## Shear modulus and longitudinal speed of sound in a set of crystals that contain fluorine

We calculated the shear modulus and longitudinal speed of sound of 9 crystals that contain fluorine with PET-OMAD-S, using UPET. The table shows the results.

| crystal | structure | shear modulus (GPa) | longitudinal speed of sound (km/s) |
|---|---|---|---|
| Cs2NaInF6 | Fm-3m | 20 | 3.61 |
| Rb4BrF3 | Pm-3m | 11 | 3.30 |
| K2NaInF6 | Fm-3m | 21 | 4.48 |
| Ba3In2O5F2 | I4/mmm | 36 | 4.71 |
| CsRb3F4 | Pm-3m | 14 | 3.29 |
| CdPtF6 | R-3 | 15 | 2.75 |
| PbF2 | fluorite | 19 | 3.43 |
| BaClF | P4/nmm | 19 | 3.87 |
| Rb2NaInF6 | Fm-3m | 22 | 4.01 |

Crystals with a higher shear modulus mostly have a higher longitudinal speed of sound as well. CdPtF6 and Rb4BrF3 break the pattern. The shear modulus is 15 GPa for CdPtF6 and 11 GPa for Rb4BrF3, yet the longitudinal speed of sound of CdPtF6, 2.75 km/s, is lower than the 3.30 km/s of Rb4BrF3. Taking the 4 crystals that contain indium separately, their mean shear modulus is 25 GPa, compared with 16 GPa for the remaining crystals.